Crystals of space group I422 that contain gold: lattice parameter c and mean nearest-neighbour distance

Here we look at 7 crystals of space group I422 that contain gold. Their lattice parameter c and mean nearest-neighbour distance were calculated with PBEsol in GPAW and are given in the table.

| crystal | c (Å) | mean nearest-neighbour distance (Å) |
|---|---|---|
| NaAuB2Te4 | 5.99 | 2.45 |
| AuRhBi4 | 5.81 | 2.98 |
| AuRhPb4 | 5.79 | 2.96 |
| Cd4AuRh | 5.63 | 2.78 |
| Na4MgAu | 5.41 | 3.06 |
| In4CuAu | 5.31 | 2.81 |
| Al4CuAu | 5.07 | 2.61 |

Knowing the lattice parameter c of a crystal here tells us little about its mean nearest-neighbour distance. Of the crystals in the table, NaAuB2Te4 has the largest lattice parameter c, at 5.99 Å, and Al4CuAu has the smallest lattice parameter c, at 5.07 Å.